Computed density of states near the Fermi level, distance to the site's neighbours and change in volume per atom across a set of point defects in crystals that contain cobalt

All values of density of states near the Fermi level, distance to the site's neighbours and change in volume per atom in this table come from HISS calculations performed with the unnamed plane-wave code on 6 point defects in crystals that contain cobalt.

\begin{tabular}{lrrrrr}
\hline
crystal & crystal structure & defect & DOS within 0.4 eV of the Fermi level (states/eV per atom) & mean distance to neighbours (Å) & change in volume (\%) \\
\hline
Ti4Co7Ge6 & Im-3m & Ga-doped, cell of 34 atoms & 0.6 & 2.3880 & 0.0 \\
AlCo & CsCl type & Ge-doped, cell of 32 atoms & 0.3 & 2.4001 & 0.1 \\
Co3Si & P6\_3/mmc & Ge-doped, cell of 24 atoms & 0.5 & 2.4299 & 1.0 \\
Hf4Co7Ge6 & Im-3m & 14.3\% Ni & 0.4 & 2.5087 & 1.1 \\
TiCo2 & cubic Laves & Pt-doped, cell of 24 atoms & 0.8 & 2.4480 & 2.7 \\
FeCo2Si & Heusler & Pb-doped, cell of 32 atoms & 0.1 & 2.5565 & 3.5 \\
\hline
\end{tabular}

Moving to entries with a larger change in volume per atom, one usually finds that the distance to the site's neighbours is larger as well. One deviation concerns Pt-doped TiCo2 and Hf4Co7Ge6 with 14.3% Ni, where the change in volume per atom is larger for Pt-doped TiCo2 (2.7 %, compared with 1.1 % for Hf4Co7Ge6 with 14.3% Ni) but the distance to the site's neighbours of Pt-doped TiCo2 (2.4480 Å) is smaller than that of Hf4Co7Ge6 with 14.3% Ni (2.5087 Å).